# Crystals that contain indium compared by Debye temperature, elastic constant C11 and density

Using PET-MAD-S 1.6 in UPET 0.3.1, we obtained the Debye temperature, elastic constant C11 and density of 9 crystals that contain indium. The table shows them. The mean atomic mass is not a calculated result. It follows from the formula.

| crystal | mean atomic mass (u) | elastic Debye temperature (K) | C11 (GPa) | density (g/cm³) |
|---|---|---|---|---|
| AlInBi2 (P-4m2) | 139.9 | 180.89 | 73.62 | 6.602 |
| In2TeSe (R-3m) | 109.1 | 183.50 | 68.98 | 6.525 |
| Ga3InSb4 (P3m1) | 101.4 | 234.30 | 85.25 | 5.533 |
| Al2GaIn2Sb5 (R3m) | 96.2 | 226.11 | 82.81 | 5.067 |
| InCuSeS (R3m) | 72.3 | 228.42 | 103.68 | 5.305 |
| Al2GaInSe6 (P-3m1) | 71.2 | 212.38 | 79.21 | 4.850 |
| GaInB2Sb2P2 (P3m1) | 64.0 | 372.71 | 159.52 | 5.198 |
| AlInP2 (R3m) | 50.9 | 366.63 | 126.51 | 3.672 |
| ScAl2InN4 (R-3m) | 33.7 | 797.39 | 450.46 | 5.560 |

In most cases, a higher elastic constant C11 goes with a higher Debye temperature. Compare AlInBi2 with In2TeSe. The elastic constant C11 of AlInBi2 is higher, at 73.62 GPa against 68.98 GPa. But its Debye temperature is lower, at 180.89 K against 183.50 K. ScAl2InN4 has the highest elastic constant C11, 450.46 GPa. In2TeSe has the lowest elastic constant C11, 68.98 GPa.